### Results for point defects in crystals that contain oxygen: maximum atomic spin moment and defect formation energy

This table covers 10 point defects in crystals that contain oxygen. Their maximum atomic spin moment and defect formation energy come from PBE calculations run in the unnamed plane-wave code.

| crystal | crystal structure | defect | max. spin moment of an atom (μB) | defect formation energy (eV) |
|---|---|---|---|---|
| Ba2NaCu2AgO4 | P-1 | Cu vacancy (8-fold site), cell of 29 atoms | 0.14 | 1.17 |
| La4Ti3O12 | R-3 | H interstitial, cell of 39 atoms | 0.18 | 1.05 |
| TiIr2RuO8 | Pmmm | Ru-on-Ir antisite (site 2 of 2), cell of 24 atoms | 0.22 | -0.74 |
| BaBe3O4 | P-62c | Be vacancy (4-fold site), cell of 63 atoms | 0.24 | 7.93 |
| TiO2 | P3_121 | Ti vacancy, cell of 26 atoms | 0.29 | 4.99 |
| Cu2O | Pn-3m | O interstitial, cell of 25 atoms | 0.37 | 1.38 |
| Y2O3 | C2/m | Y vacancy (site 2 of 3), cell of 29 atoms | 0.62 | 3.81 |
| Ba2CoH6O6 | P2_1/c | H vacancy (site 3 of 3), cell of 29 atoms | 2.57 | 0.76 |
| BiFeO3 | R3c | Bi vacancy, cell of 29 atoms | 3.44 | 3.38 |
| Mn2NiO3 | P-3m1 | Mn-on-Ni antisite, cell of 48 atoms | 4.01 | -1.19 |

The largest maximum atomic spin moment in the table belongs to the Mn-on-Ni antisite in Mn2NiO3, at 4.01 μB, and the smallest to the Cu vacancy in Ba2NaCu2AgO4, at 0.14 μB. In this table, the defect formation energy and the maximum atomic spin moment show no clear relation. For the rest of the table the mean maximum atomic spin moment is 1.63 μB, compared with 0.23 μB for the 3 crystals that contain titanium.

The energies describe neutral defects, with atoms exchanged with the pure elements.